### Calculated lattice parameter a, bulk modulus and density for crystals of space group Fm-3m that contain rubidium

Using MACE 0.3.16 and the MACE-MPA-0 method, we computed the lattice parameter a, bulk modulus and density for 7 crystals of space group Fm-3m that contain rubidium, and the table gathers them in one place.

\begin{tabular}{lrrr}
\hline
crystal & a (Å) & bulk modulus (GPa) & density (g/cm³) \\
\hline
CsRb3 & 11.347 & 5.9 & 1.770 \\
Rb2TeBr6 & 11.140 & 9.3 & 3.738 \\
Rb2SeBr6 & 10.893 & 10.8 & 3.748 \\
Rb2SnBr6 & 11.047 & 8.9 & 3.790 \\
Rb2PtH6 & 8.486 & 24.2 & 4.044 \\
Rb2PtBr6 & 10.878 & 11.8 & 4.362 \\
Rb2TaNbO6 & 8.174 & 168.7 & 6.577 \\
\hline
\end{tabular}

No crystal here exceeds Rb2TaNbO6 in bulk modulus, which reaches 168.7 GPa, and none falls below CsRb3, at 5.9 GPa. There is a general tendency in the table for a larger lattice parameter a to go along with a lower bulk modulus. Compare Rb2TeBr6 and Rb2SnBr6: the lattice parameter a is larger for Rb2TeBr6 (11.140 Å, against 11.047 Å), while the bulk modulus is higher (9.3 GPa, against 8.9 GPa). The 4 crystals that contain bromine have a mean bulk modulus of 10.2 GPa, while the rest average 66.3 GPa.